# Point defects in crystals that contain zirconium compared by maximum gap near the Fermi level and defect formation energy

The table below lists 6 point defects in crystals that contain zirconium with their maximum gap near the Fermi level and defect formation energy, all calculated with r2SCAN+D3(BJ) in VASP 6.6.1.

| crystal | crystal structure | defect | max. gap near the Fermi level (eV) | defect formation energy (eV) |
|---|---|---|---|---|
| Zr2Hf3Se7S3 | P3m1 | Se-on-S antisite (site 3 of 3), cell of 45 atoms | 0.56 | 0.470 |
| Zr3Se4S2 | P-3m1 | Se-on-S antisite, cell of 36 atoms | 0.60 | 0.445 |
| ZrSnSeS3 | P3m1 | S interstitial, cell of 25 atoms | 0.91 | 1.040 |
| ZrI2Cl2 | P2/c | I vacancy, cell of 29 atoms | 1.16 | 2.456 |
| ZrHf2Se2S4 | C2/m | Se-on-Hf antisite, cell of 27 atoms | 1.27 | 6.062 |
| ZrO2 | CdI2 type | O vacancy, cell of 26 atoms | 3.08 | 7.223 |

Looking at the defect formation energy, the O vacancy in ZrO2 comes out on top with 7.223 eV, and the Se-on-S antisite in Zr3Se4S2 comes last with 0.445 eV. There is a tendency for a higher defect formation energy to come with a larger maximum gap near the Fermi level, with some exceptions. For the Se-on-S antisite in Zr2Hf3Se7S3 against the Se-on-S antisite in Zr3Se4S2 it works the other way: the higher defect formation energy belongs to the Se-on-S antisite in Zr2Hf3Se7S3 (0.470 eV against 0.445 eV), but the maximum gap near the Fermi level of the Se-on-S antisite in Zr2Hf3Se7S3 is smaller (0.56 eV against 0.60 eV).

These are neutral defects, and the energies refer to exchange of atoms with the pure elements.